Calculated minimum direct gap and effective hole mass for sheets that contain selenium

The table below lists the minimum direct gap and effective hole mass of 9 sheets that contain selenium, calculated with optB88-vdW in CP2K 2026.2. I should mention that the geometries were relaxed with PBE+D3(BJ) before these calculations were done.

```
crystal	form	minimum direct gap (eV)	hole mass (mₑ)
GaInTeSe	2 layers	0.9	1.68
Ga2TeSe	3 layers	0.6	1.18
W2Se3S	2 layers	1.3	1.10
WMoSe4	3 layers	1.2	0.95
WMoTeSe3	single layer	1.4	0.59
BiSbTe2Se	single layer	1.2	0.57
Bi2Sb2Te4SeS	single layer	1.1	0.47
Sn5Se3S7	2 layers	0.9	0.42
HfSn2Se6	single layer	0.9	0.29
```

I don't see a clear connection between the effective hole mass and the minimum direct gap in these results. On average, the minimum direct gap is 1.3 eV for the 3 crystals that contain tungsten and 0.9 eV for the remaining ones.